# Calculated effective hole mass, Young's modulus, elastic constant C12 and elastic constant C13 of crystals of four elements

Calculations with PBEsol in VASP provided the effective hole mass, Young's modulus, elastic constant C12 and elastic constant C13 of the 11 crystals of four elements in the table.

```
crystal             hole mass (mₑ)  Young's modulus (GPa)  C12 (GPa)  C13 (GPa)
Rb2AlInSe4 (I-42m)             0.6                   33.7      11.40          9
CuTeCN (R3m)                   0.3                   38.2      27.90         25
MgZn2Se2S (I-4m2)              0.3                   61.7      30.83         52
CaMg2BiP (P3m1)                0.2                   74.8      34.75         26
In4CdP4Se (R3m)                0.1                   73.5      43.86         38
GaCd2AgS4 (I-42m)              0.4                   53.0      59.42         58
Ba2ZrPbO6 (P4/mmm)             1.1                  206.2      74.24         75
Al2CuAgS4 (I-42m)              0.5                   73.0      75.29         71
ScAlIn2N4 (R-3m)               0.6                  294.3     132.52        100
ZnIn2SnO6 (R3)                 2.0                  154.3     146.69        102
AlGaIn2O6 (P-6m2)              1.8                  218.1     152.47        136
```

Of the crystals in the table, ScAlIn2N4 has the highest Young's modulus (294.3 GPa) and Rb2AlInSe4 the lowest Young's modulus (33.7 GPa). For most pairs of crystals in the table, the one with the higher elastic constant C12 also has the higher Young's modulus. Although the elastic constant C12 of GaCd2AgS4 (59.42 GPa) is higher than that of CaMg2BiP (34.75 GPa), the Young's modulus of GaCd2AgS4 (53.0 GPa) is lower than that of CaMg2BiP (74.8 GPa). The elastic constant C12 is almost equal for Ba2ZrPbO6 and Al2CuAgS4, at 74.24 GPa and 75.29 GPa. The Young's modulus, in contrast, is 206.2 GPa for Ba2ZrPbO6 and 73.0 GPa for Al2CuAgS4.